Computed band gaps for a set of crystals of 5 elements

For 10 crystals of 5 elements we collect here the band gaps, obtained from calculations with HSE06@PBE in GPAW 26.7.0. Before these calculations, all structures were relaxed with r2SCAN. Unlike the other columns, the mean atomic mass is not calculated but read off from the formula.

```
crystal          structure  mean atomic mass (u)  band gap (eV)
Mg2Ge2SeC2S           Fmm2                  41.1          1.229
Mg4Ga2Ag2Se7S           Pm                  64.8          2.597
CsCdCO3F             P-6m2                  46.3          3.191
K2NaTaNb2O9             Pm                  40.8          3.922
KPTeH2O3                Cm                  31.0          4.081
Mg3ZnSi2Sn2O12          P1                  31.2          4.200
Cs3RbLi2In2Cl12        R3m                  57.7          4.741
Ba2SrCaZr4O12       I4/mmm                  48.0          5.100
MgZnSiGeO6              Cc                  28.6          5.164
KLaZrHfO6              I-4                  54.4          5.778
```

In this table, the band gap and the mean atomic mass show no clear relation to each other. Of the crystals in the table, KLaZrHfO6 has the largest band gap, at 5.778 eV, and Mg2Ge2SeC2S the smallest, at 1.229 eV. Ba2SrCaZr4O12 and MgZnSiGeO6 have almost equal band gap, 5.100 eV and 5.164 eV, yet their mean atomic mass is quite different: 48.0 u for the first and 28.6 u for the second. Averaged over the 7 crystals that contain oxygen, the band gap is 4.491 eV, compared with 2.856 eV for the remaining ones.